### Computed volume per atom and Debye temperature of crystals of the Cu3Au type

Each row is one of 9 crystals of the Cu3Au type. The columns hold the volume per atom and Debye temperature. We calculated them in VASP with rev-vdW-DF2.

```
crystal  volume per atom (Å³)  elastic Debye temperature (K)
YGa3                   19.201                         304.23
MgGa3                  18.429                         189.33
LiGa3                  16.603                         240.85
MnPt3                  14.866                         313.58
NiPt3                  14.334                         297.49
Zn3Mo                  14.188                         413.27
NiPd3                  13.986                         324.16
PtRu3                  13.942                         498.79
Cu3Pt                  12.719                         306.09
```

Of all crystals here, YGa3 has the largest volume per atom: 19.201 Å³. Cu3Pt has the smallest volume per atom: 12.719 Å³. Compare the Debye temperature with the volume per atom. On the whole, a higher Debye temperature comes with a smaller volume per atom.

Compare Zn3Mo with Cu3Pt. The Debye temperature is 413.27 K for Zn3Mo and 306.09 K for Cu3Pt. By the tendency, you would expect the opposite of what we find: the volume per atom of Zn3Mo is larger, 14.188 Å³ against 12.719 Å³. The 3 crystals that contain gallium have a mean volume per atom of 18.078 Å³. For the others the mean is 14.006 Å³.